### Crystals that contain titanium, calculated formation energy, mean nearest-neighbour distance and density

The table below lists the formation energy, mean nearest-neighbour distance and density of 17 crystals that contain titanium, calculated with rev-vdW-DF2 in VASP.

```
crystal      structure  formation energy (eV/atom)  mean nearest-neighbour distance (Å)  density (g/cm³)
TiH2            I4/mmm                      −0.526                                 1.91            3.888
TiZnAs2S8           C2                      −0.467                                 2.23            3.220
TiNiP2Se6           C2                      −0.343                                 2.28            4.708
TiNbSeS3          P3m1                      −1.187                                 2.48            4.424
Ti4Se5S3          P3m1                      −1.276                                 2.48            4.611
TiSnSe2S2           Cm                      −0.804                                 2.51            4.668
ZrTiSeS3          P3m1                      −1.466                                 2.52            4.102
TiSn3S8             Pm                      −0.708                                 2.53            4.118
Zr2TiSe3S3        P3m1                      −1.444                                 2.56            4.600
Ti2SiGe           Pmmm                      −0.501                                 2.62            5.345
TiSn2Se4S2        P3m1                      −0.642                                 2.63            5.171
TiTeSe             R3m                      −0.824                                 2.64            5.637
Ti2PtTe4Se2       P3m1                      −0.703                                 2.66            7.035
Ti2Te3Se          P3m1                      −0.709                                 2.72            5.928
Ti4Te7Se            Pm                      −0.654                                 2.73            6.010
Ti2Ge2Te5        P-3m1                      −0.349                                 2.82            6.269
TiPbTe3            R3m                      −0.468                                 2.88            7.025
```

Ti2PtTe4Se2 came out with the highest density, 7.035 g/cm³. At the other end, TiZnAs2S8 gave 3.220 g/cm³. A larger mean nearest-neighbour distance mostly went together with a higher density. TiSn3S8 and TiNiP2Se6 went against this trend. TiSn3S8 had the larger mean nearest-neighbour distance of the two (2.53 Å against 2.28 Å), yet its density was lower: 4.118 g/cm³ against 4.708 g/cm³.